# Films that contain nickel and their mean nearest-neighbour distance, density of states near the Fermi level and work function

Below you'll find mean nearest-neighbour distance, density of states near the Fermi level and work function for 10 films that contain nickel. These are calculated values. I used SIESTA with LDA.

```
crystal         crystal structure                     film  mean nearest-neighbour distance (Å)  DOS within 0.2 eV of the Fermi level (states/eV per atom)  work function (eV)
Zr2NiPt(001)                    –   8 Å, Pt at the surface                               2.6020                                                        0.9                4.08
InNiAg(100)                  I4mm                    7.9 Å                               2.5657                                                        0.6                4.25
Zr2AlNi(001)                    –   8 Å, Al at the surface                               2.5463                                                        0.9                4.19
Sc2Ni2Sn(100)              P4/mbm                    7.0 Å                               2.5065                                                        0.7                3.14
NiSb(10-10)             NiAs type                    6.9 Å                               2.4940                                                        0.8                4.78
HfNi4W(100)                     –   8 Å, Ni at the surface                               2.4739                                                        0.9                4.61
Ti2Al5Ni7(110)                  –  14 Å, Ti at the surface                               2.4402                                                        0.5                3.99
NiS(10-10)              NiAs type                   11.8 Å                               2.2823                                                        0.7                5.39
ZnNiS4(010)                P2_1/c                    5.7 Å                               2.1921                                                        0.7                5.18
Ni3S2(0001)                   R32                    9.3 Å                               2.1787                                                        0.8                5.44
```

The work function ranges from 3.14 eV for Sc2Ni2Sn(100) to 5.44 eV for Ni3S2(0001). Work function and mean nearest-neighbour distance tend to go opposite ways. Where the work function is larger, the mean nearest-neighbour distance is usually smaller.

It doesn't hold for every pair. InNiAg(100) has a work function of 4.25 eV and Ti2Al5Ni7(110) one of 3.99 eV. Still, the mean nearest-neighbour distance of InNiAg(100) (2.5657 Å) is larger than that of Ti2Al5Ni7(110) (2.4402 Å). Another case is Zr2NiPt(001) against Sc2Ni2Sn(100). With 4.08 eV against 3.14 eV, Zr2NiPt(001) has the larger work function. Even so, its mean nearest-neighbour distance is larger: 2.6020 Å for Zr2NiPt(001) and 2.5065 Å for Sc2Ni2Sn(100). The mean work function is 5.34 eV for the 3 crystals that contain sulfur. For all others it is 4.15 eV.